We calculate the effective electron mass and lattice parameter c of 11 crystals of space group Pmmm that contain oxygen with PBE, using the unnamed plane-wave code, and collect the results in the table below.

```
crystal     electron mass (mₑ)  c (Å)
BaSrHfTiO6                0.68  5.756
BaSrZrHfO6                0.51  5.926
SrHfSnPbO6                0.50  5.838
BaSrHfSnO6                0.34  5.877
SrCaHfSnO6                0.34  5.803
ZrHfSiGeO8                0.32  6.700
ZrHfSn2O8                 0.30  6.895
HfSiGe2O8                 0.30  6.471
ZrHfGe2O8                 0.26  6.716
SiGe2SnO8                 0.23  6.422
SiSn3O8                   0.19  6.704
```

With 0.68 mₑ, BaSrHfTiO6 tops the table in effective electron mass, and SiSn3O8 comes last with 0.19 mₑ. In most cases, the crystal with the larger lattice parameter c has the smaller effective electron mass. BaSrZrHfO6 departs from this trend: its lattice parameter c is larger than that of SrCaHfSnO6 (5.926 Å against 5.803 Å), yet its effective electron mass is larger (0.51 mₑ against 0.34 mₑ). Averaged over the 5 crystals that contain strontium, the effective electron mass is 0.47 mₑ, compared with 0.27 mₑ for the rest.